### Crystals of space group P4/mmm that contain tellurium: calculated density and volume per atom

I calculated density and volume per atom for 10 crystals of space group P4/mmm that contain tellurium with PBE, using VASP. The results are collected in the table below.

```
crystal,density (g/cm³),volume per atom (Å³)
HoSbTe3,6.276,35.43
ZrIn2Te2,4.722,40.52
Sn3Te,7.053,28.47
Sn2TeO3,5.923,19.30
Si3Te,4.698,18.72
WTeS5,6.358,17.60
AlTe2,5.412,28.86
Ga2As2Te,6.184,22.39
SnTe5,7.277,28.78
InTe4,5.693,36.47
```

Of all the crystals, SnTe5 has the highest density, at 7.277 g/cm³, and Si3Te has the lowest, at 4.698 g/cm³. Within this set, the volume per atom does not follow the density in any recognizable manner. For every crystal the density follows from two numbers: the mean atomic mass in u and the volume per atom in Å³. Their quotient, multiplied by 1.6605, is the density in g/cm³.